Distance to the site's neighbours, substitution energy and change in volume per atom of titanium-doped crystals

For 14 titanium-doped crystals, the table gives the distance to the site's neighbours, substitution energy and change in volume per atom. The calculations used PET-OMAD-S as implemented in UPET.

| crystal | crystal structure | defect | mean distance to neighbours (Å) | substitution energy (eV) | change in volume (%) |
|---|---|---|---|---|---|
| YScGaAu | P-43m | Ti-doped, cell of 32 atoms | 2.7515 | 0.8 | -1.75 |
| HfTa2NbN4 | P-6m2 | Ti-doped, cell of 32 atoms | 2.2011 | -0.2 | -1.10 |
| HfAl3 | I4/mmm | Ti-doped, cell of 32 atoms | 2.8349 | 0.0 | -0.96 |
| Y4ScAs5 | I4/m | Ti-doped, cell of 40 atoms | 2.7131 | 1.4 | -0.94 |
| Hf5N4 | R-3m | Ti-doped, cell of 36 atoms | 2.2200 | 0.1 | -0.85 |
| Ta5NbC6 | P2/m | Ti-doped, cell of 24 atoms | 2.1984 | -0.9 | -0.75 |
| TaW2N3 | R32 | Ti-doped, +2% biaxial strain in the (0001) plane, cell of 24 atoms | 2.1947 | -1.8 | -0.71 |
| ZrTe | WC type | Ti-doped, cell of 36 atoms | 2.8382 | 0.6 | -0.61 |
| TaNbCN | P3m1 | Ti-doped, cell of 36 atoms | 2.1947 | -0.7 | -0.49 |
| HfTaNb2C4 | P4/mmm | Ti-doped, cell of 32 atoms | 2.2281 | -0.6 | -0.46 |
| TaWSi4 | C2/m | Ti-doped, cell of 36 atoms | 2.6353 | -0.1 | -0.32 |
| Ta2Si | I4/mcm | Ti-doped, cell of 24 atoms | 2.9938 | -0.3 | -0.28 |
| Nb | bcc | Ti-doped, cell of 32 atoms | 2.8473 | 0.1 | -0.23 |
| MoN | P6_3mc | Ti-doped, cell of 32 atoms | 2.1423 | -2.4 | -0.12 |

- The substitution energy tends to be higher in crystals whose distance to the site's neighbours is larger.
- An exception is Ti-doped Ta2Si. Its distance to the site's neighbours is larger than that of Ti-doped Y4ScAs5 (2.9938 Å against 2.7131 Å), but its substitution energy is lower: -0.3 eV against 1.4 eV.
- Ti-doped Nb and Ti-doped YScGaAu are also an exception. Ti-doped Nb has the larger distance to the site's neighbours (2.8473 Å against 2.7515 Å), yet its substitution energy is lower (0.1 eV against 0.8 eV).
- For the 5 crystals that contain nitrogen, the mean substitution energy is -1.0 eV, against 0.1 eV for the rest.

All defects are neutral, and their energies refer to exchange of atoms with the pure elements.